# Calculated shear modulus, elastic constant C11 and elastic constant C12 of crystals of space group P4/mmm

Below are 11 crystals of space group P4/mmm. For each, shear modulus, elastic constant C11 and elastic constant C12 were calculated with PBEsol, using the unnamed plane-wave code.

```
crystal    shear modulus (GPa)  C11 (GPa)  C12 (GPa)
Y3Zn2Ag                     34        100      57.02
Ta2Al5Rh                    79        230     139.60
Ti2AlW                      80        254     115.87
AlCu2Mo                     83        273     131.58
TaAl3Ni2                    88        289      99.19
TaAl5CuW                    96        236     152.12
SrTi2GeO6                   96        335     123.07
MgTaPt2                     97        349      79.53
Al3CuRu2                   103        295     133.69
AlGaRu2                    112        338     167.58
Be2PtRu                    115        390     180.15
```

Sorted by shear modulus, the crystals show a mostly rising elastic constant C11. A crystal with a higher shear modulus usually has a higher elastic constant C11. Compare TaAl5CuW and AlCu2Mo. For TaAl5CuW, the shear modulus is 96 GPa, for AlCu2Mo it is 83 GPa. So the shear modulus of TaAl5CuW is higher. But the elastic constant C11 of TaAl5CuW, 236 GPa, is lower than that of AlCu2Mo, 273 GPa.